The following table covers 16 films that contain arsenic. The mean nearest-neighbour distance, electron affinity and minimum direct gap given there were calculated in VASP with PBE.

| crystal | crystal structure | film | mean nearest-neighbour distance (Å) | electron affinity (eV) | minimum direct gap (eV) |
|---|---|---|---|---|---|
| GaInAsN(11-20) | – | 8 Å, As at the surface | 2.10 | 4.556 | 0.546 |
| CdSiAs2(110) | I-42d | 4.2 Å | 2.39 | 4.335 | 1.036 |
| In5Sb2As3(100) | Imm2 | 6.8 Å | 2.71 | 4.312 | 0.649 |
| In5As2P3(11-20) | R3m | 8.6 Å | 2.59 | 4.067 | 1.028 |
| In3Sb2As(100) | I-4m2 | 9.2 Å | 2.77 | 4.035 | 0.570 |
| Ga3BiAs2(100) | I-4m2 | 8.5 Å | 2.53 | 4.030 | 0.248 |
| ZnAs(010) | Pbca | 11.0 Å | 2.48 | 3.983 | 1.016 |
| AlGaSbAs(11-20) | R3m | 8.5 Å | 2.53 | 3.982 | 0.922 |
| Ga2AsP(100) | C2/m | 6.6 Å | 2.36 | 3.874 | 1.583 |
| CaZn2As2(10-11) | P-3m1 | 6.4 Å | 2.55 | 3.825 | 0.917 |
| Al2Ga2AsP3(11-20) | R3m | 3.9 Å | 2.32 | 3.726 | 2.096 |
| AgBiAsI(11-20) | P3m1 | 4.3 Å | 2.59 | 3.724 | 1.293 |
| GaAs(110) | zinc blende | 4.1 Å | 2.43 | 3.723 | 1.728 |
| Al5As3P2(11-20) | R3m | 4.0 Å | 2.36 | 3.714 | 2.173 |
| Al3In2Sb4As(11-20) | R3m | 4.4 Å | 2.63 | 3.713 | 1.449 |
| In5SbAsP3(11-20) | R3m | 4.3 Å | 2.57 | 3.620 | 1.701 |

The electron affinity and the minimum direct gap tend to move in opposite directions: crystals with a larger electron affinity mostly show a smaller minimum direct gap. For CdSiAs2(110) and Ga3BiAs2(100) the tendency is reversed. The electron affinity is 4.335 eV for CdSiAs2(110) and 4.030 eV for Ga3BiAs2(100), while the minimum direct gap is 1.036 eV and 0.248 eV, so that the minimum direct gap of CdSiAs2(110) is larger despite its larger electron affinity. In the table, GaInAsN(11-20) has the largest electron affinity and In5SbAsP3(11-20) the smallest electron affinity, with values of 4.556 eV and 3.620 eV respectively.